**Calculated formation energy and density of states near the Fermi level of crystals that contain carbon**

The table lists the formation energy and density of states near the Fermi level of 12 crystals that contain carbon, calculated with LDA in CP2K. Mean atomic masses follow directly from the formulas and are not calculation results.

```
crystal    structure  formation energy (eV/atom)  mean atomic mass (u)  DOS within 0.2 eV of the Fermi level (states/eV per atom)
SnC          WC type                       1.828                 65.36                                                      0.433
Sn2C            Imma                       0.692                 83.14                                                      0.387
SiGe3C2         P3m1                       0.421                 45.00                                                      0.314
Si4Ge3C         Amm2                       0.260                 42.78                                                      0.100
Si4C           I-4m2                       0.258                 24.87                                                      0.095
Si4GeC3         P3m1                       0.077                 27.63                                                      0.223
Si5GeC4         Imm2                       0.018                 26.11                                                      0.078
Cr2AlC      P6_3/mmc                      -0.242                 35.75                                                      0.758
ZrTiMo2C4       C2/m                      -0.486                 47.38                                                      0.332
TiMo3C2N2      P-3m1                      -0.817                 48.47                                                      0.291
Ti2GeC      P6_3/mmc                      -0.917                 45.09                                                      0.381
Zr4CN3         Pm-3m                      -1.969                 52.37                                                      0.282
```

Of all entries, SnC has the highest formation energy, at 1.828 eV/atom, and Zr4CN3 the lowest formation energy, at -1.969 eV/atom. Within these crystals, the density of states near the Fermi level gives little guide to the formation energy.